# Maximum zone-centre phonon frequency without LO shift and mean nearest-neighbour distance of crystals of three elements

In the following table, 10 crystals of three elements are compared by their maximum zone-centre phonon frequency without LO shift and mean nearest-neighbour distance. These values come from calculations with PBEsol in GPAW.

```
crystal,structure,"max. phonon at Γ, no LO shift (cm⁻¹)",mean nearest-neighbour distance (Å)
ScCrH2,Pmmm,1465.7,1.81
Si2GeSn,P3m1,431.9,2.43
Al3Ga4As7,P1,354.8,2.46
Ca3SiO,Pm-3m,354.9,2.53
K2PtCl4,P4/mmm,332.7,2.56
CoRu2W,P4/mmm,215.8,2.64
TaAlOs2,Heusler,310.5,2.67
Na2MgSe2,Ibam,354.1,2.69
Li2CdGe,Heusler,339.5,2.75
HgCdTe2,P3m1,143.3,2.81
```

The mean nearest-neighbour distance and the maximum zone-centre phonon frequency without LO shift tend to move in opposite directions, so a larger mean nearest-neighbour distance usually comes with a lower maximum zone-centre phonon frequency without LO shift. Li2CdGe departs from this tendency: its mean nearest-neighbour distance is larger than that of CoRu2W (2.75 Å against 2.64 Å), yet its maximum zone-centre phonon frequency without LO shift is higher (339.5 cm⁻¹ against 215.8 cm⁻¹). Na2MgSe2 and K2PtCl4 also go against the tendency. Although Na2MgSe2 has a larger mean nearest-neighbour distance than K2PtCl4, at 2.69 Å versus 2.56 Å, the maximum zone-centre phonon frequency without LO shift of Na2MgSe2 is higher, with 354.1 cm⁻¹ against 332.7 cm⁻¹ for K2PtCl4.